**Crystals that contain tin, with computed density and mean nearest-neighbour distance**

For 9 crystals that contain tin, the density and mean nearest-neighbour distance were calculated with PBE+D3(BJ), using the unnamed code, and the results are collected in the following table. Unlike the other columns, the mean atomic mass is obtained from the formula alone and was not calculated.

<table>
<tr><th>crystal</th><th>structure</th><th>density (g/cm³)</th><th>mean atomic mass (u)</th><th>mean nearest-neighbour distance (Å)</th></tr>
<tr><td>Sn2Se3S</td><td>P-6m2</td><td>5.959</td><td>84.4</td><td>2.7701</td></tr>
<tr><td>MgSnO2</td><td>Imma</td><td>4.430</td><td>43.8</td><td>2.0581</td></tr>
<tr><td>NbSn2SeS5</td><td>P3m1</td><td>4.862</td><td>63.3</td><td>2.5600</td></tr>
<tr><td>ZrHfSn4Se4S8</td><td>Cm</td><td>5.236</td><td>73.2</td><td>2.6012</td></tr>
<tr><td>HfSn2SeS5</td><td>Cm</td><td>5.242</td><td>72.8</td><td>2.5690</td></tr>
<tr><td>Sn2TeS3</td><td>Pm</td><td>5.159</td><td>76.9</td><td>2.6492</td></tr>
<tr><td>MgSnO3</td><td>P4mm</td><td>4.564</td><td>38.2</td><td>2.0131</td></tr>
<tr><td>SnS2</td><td>P4_2/nmc</td><td>3.979</td><td>60.9</td><td>2.4299</td></tr>
<tr><td>Sn2SeS3</td><td>P3m1</td><td>4.901</td><td>68.8</td><td>2.6124</td></tr>
</table>

The highest density in the table is found for Sn2Se3S, at 5.959 g/cm³, and the lowest density for SnS2, at 3.979 g/cm³. A tendency can be seen in the table: where the density is higher, the mean atomic mass is usually higher too. Exceptions do occur. For HfSn2SeS5, a density of 5.242 g/cm³ is found together with a mean atomic mass of 72.8 u, and for Sn2TeS3, a density of 5.159 g/cm³ together with a mean atomic mass of 76.9 u. Thus HfSn2SeS5 has the higher density, but its mean atomic mass is lower.